Here we turn to 11 bismuth-doped crystals, whose distance to the site's neighbours and change in volume per atom were calculated with r2SCAN. All calculations were made in GPAW, and the table below sets out the results.

```
crystal,crystal structure,defect,mean distance to neighbours (Å),change in volume (%)
MgCd2Te2Se,P3m1,"Bi-doped, cell of 24 atoms",2.84,0.317
In2CdSnAs4,I-42m,"Bi-doped, cell of 32 atoms",2.78,1.345
Si4Ge7Sn,P3m1,"Bi-doped, cell of 36 atoms",2.78,2.307
Si5Ge2C3,Cm,"Bi-doped, cell of 30 atoms",2.38,2.345
VSiC2,P3m1,"Bi-doped, cell of 48 atoms",2.31,2.553
Si6Ge5Sn,Cm,"Bi-doped, cell of 24 atoms",2.69,3.026
Si7Ge3,Cm,"Bi-doped, cell of 30 atoms",2.66,1.915
CdPbTeS,R3m,"Bi-doped, cell of 28 atoms",3.05,0.334
Ge3N4,P6_3/m,"Bi-doped, cell of 28 atoms",2.14,3.768
Be4Te3Se,P-43m,"Bi-doped, cell of 32 atoms",2.48,0.322
Au2Pb,cubic Laves,"Bi-doped, cell of 24 atoms",3.38,0.012
```

The distance to the site's neighbours spans a range from 2.14 Å for Bi-doped Ge3N4 up to 3.38 Å for Bi-doped Au2Pb. The distance to the site's neighbours tends to run against the change in volume per atom. Crystals whose change in volume per atom is larger mostly show a smaller distance to the site's neighbours, though not in every case.

Exceptions exist, and Bi-doped Si4Ge7Sn and Bi-doped Be4Te3Se provide one. Although Bi-doped Si4Ge7Sn has the larger change in volume per atom of the two, 2.307 % against 0.322 %, its distance to the site's neighbours of 2.78 Å is larger than that of Bi-doped Be4Te3Se, 2.48 Å. The same kind of exception appears when Bi-doped Si6Ge5Sn is set beside Bi-doped Si5Ge2C3. Here Bi-doped Si6Ge5Sn has the larger change in volume per atom (3.026 %, compared with 2.345 %), and yet its distance to the site's neighbours is larger (2.69 Å, compared with 2.38 Å).